# The band gap and volume per atom of crystals of space group I-4

The following table gives the calculated band gap and volume per atom of 8 crystals of space group I-4. The calculations were carried out with r2SCAN in VASP 6.6.1. It should be borne in mind that the mean atomic mass is determined by the chemical formula alone and was not calculated.

\begin{tabular}{lrrr}
\hline
crystal & band gap (eV) & mean atomic mass (u) & volume per atom (Å³) \\
\hline
Cd5Te4Se & 1.093 & 115.14 & 33.89 \\
ZnGaInTe4 & 1.401 & 108.62 & 32.40 \\
MgHgGePbAs4 & 0.000 & 100.55 & 27.30 \\
Cu2GeSnP4 & 0.000 & 55.29 & 19.76 \\
ZrSiGePbO8 & 1.741 & 43.93 & 10.60 \\
MgCu4S5 & 0.000 & 43.88 & 18.26 \\
ZnCu2SiS4 & 2.097 & 43.60 & 17.90 \\
Si9C & 0.973 & 26.48 & 17.65 \\
\hline
\end{tabular}

Among the crystals listed, Cd5Te4Se has the largest volume per atom, at 33.89 Å³, whereas the smallest volume per atom, 10.60 Å³, belongs to ZrSiGePbO8. In general, a higher mean atomic mass is accompanied by a larger volume per atom, although the relation is not strict. An exception is provided by ZrSiGePbO8 and ZnCu2SiS4. The mean atomic mass is higher for ZrSiGePbO8, at 43.93 u compared with 43.60 u, yet the volume per atom of ZrSiGePbO8 is smaller, at 10.60 Å³ compared with 17.90 Å³. The 3 crystals that contain silicon have a mean volume per atom of 15.38 Å³, while the mean for the remaining crystals is 26.32 Å³.